Table of band gap and volume per atom for crystals of space group Pmc2_1 that contain oxygen

We now look at 11 crystals of space group Pmc2_1 that contain oxygen. Their band gap and volume per atom, as given below, come from PBEsol calculations carried out in VASP.

```
crystal     band gap (eV)  volume per atom (Å³)
WMoO5                0.00                 16.67
VWO5                 0.00                 15.55
MgCoO2               0.00                 11.59
Ca2AgBiO4            0.00                 14.43
MnFeH2O4             0.00                  8.00
HgSnH2O4             0.17                 10.93
HgGeH2O4             0.41                  9.66
HgSiH2O4             0.82                  8.87
Mg3NiSi2O8           1.41                 10.23
CrMoO6               1.80                 15.41
HfSnO4               2.64                 18.69
```

The series HgSiH2O4 0.82 eV, HgGeH2O4 0.41 eV, HgSnH2O4 0.17 eV changes only one element, taken from successive rows of one group. The band gap drops at every step. For this set of crystals, the volume per atom and the band gap vary without any clear link between them. Although VWO5 and CrMoO6 share nearly the same volume per atom, 15.55 Å³ and 15.41 Å³, they differ clearly in band gap, which is 0.00 eV for VWO5 and 1.80 eV for CrMoO6. It is worth remembering that not all crystals considered here are known to be makeable. Calculations of this kind cannot settle that, and some exist only on paper.